**Films with (311) faces: mean nearest-neighbour distance, surface energy and density of states near the Fermi level**

This covers 6 films with (311) faces. For each one the table gives mean nearest-neighbour distance, surface energy and density of states near the Fermi level, calculated with PBEsol in VASP.

```
crystal     crystal structure    film  mean nearest-neighbour distance (Å)  surface energy (J/m²)  DOS within 0.2 eV of the Fermi level (states/eV per atom)
Sr(311)                   bcc   9.4 Å                               3.9257                  0.457                                                      1.480
Mg(311)                   fcc   8.1 Å                               3.0837                  0.778                                                      0.484
Al(311)                   fcc   6.1 Å                               2.7966                  1.117                                                      0.365
Au(311)                   fcc   3.7 Å                               2.7719                  1.231                                                      0.373
Pd(311)                   fcc  10.5 Å                               2.6809                  1.951                                                      2.127
CoSi2(311)           fluorite   6.4 Å                               2.2778                  2.338                                                      0.532
```

Sorting by surface energy doesn't put the densities of states near the Fermi level in any clear order. Of all these crystals, Pd(311) has the highest density of states near the Fermi level and Al(311) the lowest. The values are 2.127 states/eV per atom and 0.365 states/eV per atom.